Point defects in crystals that contain nitrogen: computed defect formation energy and maximum shift of a host atom

The following table holds the defect formation energy and maximum shift of a host atom of 7 point defects in crystals that contain nitrogen. All values come from calculations with PBE+D3(BJ) in VASP 6.6.1.

\begin{tabular}{lrrrr}
\hline
crystal & crystal structure & defect & defect formation energy (eV) & max. shift of a host atom (Å) \\
\hline
AlBPN & R3m & Al-on-P antisite, cell of 28 atoms & 4.1 & 0.15 \\
ZnSiN2 & R3m & H interstitial, cell of 29 atoms & 1.4 & 0.24 \\
Zn2NCl & P3m1 & Cl interstitial, +2\% biaxial strain in the (0001) plane, cell of 37 atoms & 0.5 & 2.28 \\
ZrIN & R-3m & N vacancy, cell of 23 atoms & 3.1 & 0.08 \\
TiBrN & Pmmn & Br vacancy, cell of 23 atoms & 2.5 & 0.21 \\
HfTiN2Cl2 & Pmm2 & Cl vacancy (next to 2 Ti), cell of 23 atoms & 3.2 & 0.21 \\
Hf2BrN2Cl & R3m & Hf vacancy (site 2 of 2), cell of 23 atoms & 12.0 & 0.17 \\
\hline
\end{tabular}

The Hf vacancy in Hf2BrN2Cl has the highest defect formation energy in the table (12.0 eV), and the Cl interstitial in Zn2NCl has the lowest defect formation energy (0.5 eV). In most cases a higher defect formation energy comes with a smaller maximum shift of a host atom. A case that does not fit is the comparison of the Hf vacancy in Hf2BrN2Cl (defect formation energy 12.0 eV, maximum shift of a host atom 0.17 Å) with the N vacancy in ZrIN (defect formation energy 3.1 eV, maximum shift of a host atom 0.08 Å), where the higher defect formation energy is accompanied by a larger maximum shift of a host atom.